Results for point defects in crystals that contain cobalt: distance to the site's neighbours and change in volume per atom

The table lists the distance to the site's neighbours and change in volume per atom of 15 point defects in crystals that contain cobalt, which I calculated with MACE-MPA-0 in MACE.

| crystal | crystal structure | defect | mean distance to neighbours (Å) | change in volume (%) |
|---|---|---|---|---|
| FeCo4Ni | P3m1 | 6.25% Ga, +1% biaxial strain in the (0001) plane | 2.5075 | 0.5 |
| Fe3Co5Pt8 | Amm2 | 20% Mn | 2.7182 | 1.1 |
| Co3Cu3Pt2 | P4mm | 12.5% Ir | 2.6178 | -0.3 |
| Co2Pt3Ir | P-3m1 | 8.33% Pd | 2.7357 | -0.1 |
| Co | hcp | 2.78% Ge | 2.5305 | 0.6 |
| CoCu | R-3m | 12.5% Al | 2.5450 | 0.8 |
| CoNi4Si10 | Immm | 25% Cu | 2.4183 | 2.1 |
| Co2Pd | CdI2 type | 12.5% Zn | 2.6333 | 2.3 |
| MnCoF4 | Cmm2 | O-doped, cell of 24 atoms | 1.9807 | -2.3 |
| CoNiPd2 | Pmm2 | 12.5% Fe | 2.6511 | 0.3 |
| TiAl2Co2 | I4mm | 25% Ge | 2.4665 | -0.1 |
| Co5Pd | P-6m2 | 20% Fe | 2.6098 | 2.2 |
| CoRh | WC type | 8.33% Pd | 2.6903 | 1.3 |
| Al2CoRu | R-3m | Pd-doped, cell of 32 atoms | 2.7454 | 1.2 |
| Zr6Co4Si5Ge | Cm | 16.7% Sc | 3.0911 | -0.1 |

The largest change in volume per atom I found is that of Co2Pd with 12.5% Zn (2.3 %). The smallest change in volume per atom is that of O-doped MnCoF4 (-2.3 %). There is no clear pattern connecting the change in volume per atom with the distance to the site's neighbours in these data. Split by whether they contain palladium, the crystals give mean changes in volume per atom of 1.6 % (the 3 that do) and 0.4 % (the rest). The distance to the site's neighbours hardly separates Co2Pd with 12.5% Zn (2.6333 Å) from CoNiPd2 with 12.5% Fe (2.6511 Å), but the change in volume per atom does, at 2.3 % and 0.3 %.